Below are 6 crystals of space group P-6m2. The density and maximum zone-centre phonon frequency without LO shift shown for them are RPBE results from SIESTA.

| crystal | density (g/cm³) | max. phonon at Γ, no LO shift (cm⁻¹) |
|---|---|---|
| Rb4CuAsBr3 | 2.9 | 386 |
| Ba6NaLiN2 | 3.5 | 380 |
| BaLiAs | 4.2 | 327 |
| NaLiHg | 5.4 | 282 |
| RbPb2PBr2 | 5.4 | 197 |
| NaAuHg | 10.2 | 166 |

Put the maximum zone-centre phonon frequency without LO shift next to the density. Where the maximum zone-centre phonon frequency without LO shift is higher, the density is mostly lower. Now split the table. 3 crystals contain sodium. Their mean density is 6.4 g/cm³. The others average 4.2 g/cm³.

These numbers do not show which crystals can actually be made. A few of them exist only on paper.